# A look at the change in volume per atom, distance to the site's neighbours and maximum gap near the Fermi level of point defects in crystals that contain aluminium

What follows is a table of change in volume per atom, distance to the site's neighbours and maximum gap near the Fermi level for 11 point defects in crystals that contain aluminium, all of it calculated with r2SCAN+D4 in the unnamed plane-wave code.

```
crystal      crystal structure                                                              defect  change in volume (%)  mean distance to neighbours (Å)  max. gap near the Fermi level (eV)
AlIn4As2P3                 R3m                                           S-doped, cell of 30 atoms                   1.2                           2.6317                                 0.7
Al4SbAs2P                P-42m                                          Si-doped, cell of 64 atoms                   0.4                           2.4456                                 0.9
AlGaInP3                  P3m1  Mg-doped, +1% biaxial strain in the (0001) plane, cell of 24 atoms                   0.2                           2.4887                                 1.4
AlGaIn2P4                   Pm                                                            6.25% Si                   0.6                           2.4789                                 1.4
Al4Ga2As3P3               P3m1                                          Mg-doped, cell of 48 atoms                   0.7                           2.4801                                 1.5
Al2CuAgTe4                 I-4                                           S-doped, cell of 32 atoms                  −2.3                           2.3836                                 1.6
AlAg2BS4                   I-4                                          Ga-doped, cell of 40 atoms                   2.7                           2.2544                                 2.5
ZnAl2O4                 spinel                                           S-doped, cell of 28 atoms                   4.6                           2.2179                                 3.6
BaAl2Se2S2                Cccm                                           O-doped, cell of 28 atoms                  −2.3                           1.7766                                 3.8
AlN                   wurtzite                                          Ga-doped, cell of 72 atoms                   0.3                           1.9363                                 4.9
LiAlO2                P4_12_12                                                            12.5% Mg                   3.2                           1.9996                                 5.1
```

The distances to the site's neighbours range from 1.7766 Å for O-doped BaAl2Se2S2 up to 2.6317 Å for S-doped AlIn4As2P3. Crystals with a larger distance to the site's neighbours mostly turn out to have a smaller maximum gap near the Fermi level. The rule does not hold for Mg-doped Al4Ga2As3P3 compared with Si-doped Al4SbAs2P. Its distance to the site's neighbours is larger (2.4801 Å versus 2.4456 Å), but its maximum gap near the Fermi level is larger (1.5 eV versus 0.9 eV). A second exception involves LiAlO2 with 12.5% Mg and O-doped BaAl2Se2S2: LiAlO2 with 12.5% Mg has the larger distance to the site's neighbours (1.9996 Å against 1.7766 Å), yet its maximum gap near the Fermi level of 5.1 eV is larger than the 3.8 eV of O-doped BaAl2Se2S2. The 5 crystals that contain phosphorus have a mean distance to the site's neighbours of 2.5050 Å, the others one of 2.0947 Å.